**Table: elastic constant C12 and maximum zone-centre phonon frequency without LO shift for crystals with the zinc-blende structure**

Below are 9 crystals with the zinc-blende structure with their elastic constant C12 and maximum zone-centre phonon frequency without LO shift, as calculated in the unnamed code with r2SCAN.

```
crystal	C12 (GPa)	max. phonon at Γ, no LO shift (cm⁻¹)
AlN	161.57	663.0
GaN	152.75	546.1
SiC	134.21	798.4
MgO	110.77	508.9
CuTe	59.78	185.0
SiGe	52.02	414.8
GaAs	49.91	265.1
HgSe	45.38	115.3
CdTe	34.71	136.1
```

There is a rough trend that the elastic constant C12 is higher where the maximum zone-centre phonon frequency without LO shift is higher. SiC and AlN do not follow this. The maximum zone-centre phonon frequency without LO shift of SiC is higher (798.4 cm⁻¹ versus 663.0 cm⁻¹), but its elastic constant C12 of 134.21 GPa is lower than the 161.57 GPa of AlN. The highest maximum zone-centre phonon frequency without LO shift in the table belongs to SiC (798.4 cm⁻¹), the lowest maximum zone-centre phonon frequency without LO shift to HgSe (115.3 cm⁻¹).